The table below gives the electron–phonon coupling constant, density of states near the Fermi level and mean nearest-neighbour distance of 8 crystals that contain tantalum, all calculated with r2SCAN in the unnamed code.

<table>
<tr><th>crystal</th><th>structure</th><th>electron–phonon coupling λ</th><th>DOS within 0.2 eV of the Fermi level (states/eV per atom)</th><th>mean nearest-neighbour distance (Å)</th></tr>
<tr><td>TaRu3</td><td>Cu3Au type</td><td>0.760</td><td>1.0</td><td>2.7378</td></tr>
<tr><td>Ta3Mo2</td><td>I4/mmm</td><td>0.560</td><td>0.9</td><td>2.7669</td></tr>
<tr><td>TaCo2Mo</td><td>Cmmm</td><td>0.636</td><td>0.9</td><td>2.6360</td></tr>
<tr><td>Ta3W5</td><td>Im-3m</td><td>0.197</td><td>0.5</td><td>2.7790</td></tr>
<tr><td>ZrTaC2</td><td>P-4m2</td><td>0.390</td><td>0.3</td><td>2.1141</td></tr>
<tr><td>TaIr3</td><td>Cu3Au type</td><td>0.207</td><td>0.3</td><td>2.7564</td></tr>
<tr><td>Ti3TaC4</td><td>Pm-3m</td><td>0.382</td><td>0.2</td><td>2.1828</td></tr>
<tr><td>Ta2MoCN2</td><td>Amm2</td><td>0.194</td><td>0.2</td><td>2.0617</td></tr>
</table>

On the whole, the density of states near the Fermi level is higher where the electron–phonon coupling constant is larger. Compared with Ta3W5, Ti3TaC4 has the larger electron–phonon coupling constant (0.382 against 0.197) and yet the lower density of states near the Fermi level (0.2 states/eV per atom against 0.5 states/eV per atom). At one end of the range stands TaRu3, with an electron–phonon coupling constant of 0.760. At the other stands Ta2MoCN2, with 0.194.